### Calculated mean nearest-neighbour distances for crystals that contain boron

Below you will find 9 crystals that contain boron. Their mean nearest-neighbour distances were calculated with r2SCAN+D3(BJ), and VASP was the program used. Only the mean atomic mass is not calculated here. It is simply derived from the formula of each crystal.

```
crystal          mean atomic mass (u)  mean nearest-neighbour distance (Å)
AlB5PN5 (P3m1)                   15.2                                1.616
AlB7N8 (Pmm2)                    13.4                                1.459
AlB2N3 (R32)                     15.1                                1.524
AlBSbN (P-6m2)                   43.4                                1.994
Al3B5N8 (P3m1)                   15.4                                1.625
Al3B5P8 (P3m1)                   23.9                                2.038
Al3B5N8 (P-6m2)                  15.4                                1.605
Al3B5As8 (P3m1)                  45.9                                2.124
AlB3P4 (Imm2)                    22.9                                1.910
```

Next, compare mean atomic mass and mean nearest-neighbour distance. In this table, a higher mean atomic mass usually goes along with a larger mean nearest-neighbour distance. Not every pair follows it. Compare AlBSbN and Al3B5P8: the mean atomic mass of AlBSbN is 43.4 u, that of Al3B5P8 is 23.9 u, but for the mean nearest-neighbour distance we find 1.994 Å for AlBSbN and 2.038 Å for Al3B5P8, so the mean nearest-neighbour distance of AlBSbN is smaller.